Below are the calculated mean nearest-neighbour distance and surface energy of 15 films with (010) faces. The calculations used MACE-MPA-0 as implemented in MACE.

```json
[
  {"crystal": "ZrTa2C3(010)", "crystal structure": "Pmmn", "film": "9.1 Å", "mean nearest-neighbour distance (Å)": 2.1909, "surface energy (J/m²)": 1.9},
  {"crystal": "GeSnO4(010)", "crystal structure": "P2_1/c", "film": "4.7 Å", "mean nearest-neighbour distance (Å)": 1.8857, "surface energy (J/m²)": 0.9},
  {"crystal": "Ga3AlAs4(010)", "crystal structure": "Cm", "film": "5.9 Å", "mean nearest-neighbour distance (Å)": 2.4486, "surface energy (J/m²)": 0.5},
  {"crystal": "TiTaAl6(010)", "crystal structure": "C2/m", "film": "7.6 Å", "mean nearest-neighbour distance (Å)": 2.6685, "surface energy (J/m²)": 1.9},
  {"crystal": "CdSb(010)", "crystal structure": "Pbca", "film": "12.4 Å", "mean nearest-neighbour distance (Å)": 2.8345, "surface energy (J/m²)": 0.3},
  {"crystal": "Al2AsN(010)", "crystal structure": "Cm", "film": "8.9 Å", "mean nearest-neighbour distance (Å)": 2.0312, "surface energy (J/m²)": 0.5},
  {"crystal": "FeNiB2(010)", "crystal structure": "Pmc2_1", "film": "11.7 Å", "mean nearest-neighbour distance (Å)": 1.9257, "surface energy (J/m²)": 2.3},
  {"crystal": "Fe2SbAsS2(010)", "crystal structure": "Pc", "film": "5.8 Å", "mean nearest-neighbour distance (Å)": 2.2441, "surface energy (J/m²)": 0.7},
  {"crystal": "Li2TiO3(010)", "crystal structure": "Immm", "film": "5.9 Å", "mean nearest-neighbour distance (Å)": 1.9479, "surface energy (J/m²)": 0.8},
  {"crystal": "CaZrSi2(010)", "crystal structure": "Amm2", "film": "4.1 Å", "mean nearest-neighbour distance (Å)": 2.6088, "surface energy (J/m²)": 1.3},
  {"crystal": "LuTaO4(010)", "crystal structure": "C2/c", "film": "5.4 Å", "mean nearest-neighbour distance (Å)": 1.9222, "surface energy (J/m²)": 1.2},
  {"crystal": "Ta2Nb2CN3(010)", "crystal structure": "C2/m", "film": "7.5 Å", "mean nearest-neighbour distance (Å)": 2.1197, "surface energy (J/m²)": 2.2},
  {"crystal": "VNi2(010)", "crystal structure": "Immm", "film": "8.8 Å", "mean nearest-neighbour distance (Å)": 2.4816, "surface energy (J/m²)": 2.9},
  {"crystal": "FeTe2(010)", "crystal structure": "Pnnm", "film": "6.3 Å", "mean nearest-neighbour distance (Å)": 2.5159, "surface energy (J/m²)": 0.5},
  {"crystal": "ZrPtSi(010)", "crystal structure": "Pnma", "film": "7.8 Å", "mean nearest-neighbour distance (Å)": 2.5375, "surface energy (J/m²)": 2.1}
]
```

Within this set, there is no evident tendency linking surface energy with mean nearest-neighbour distance.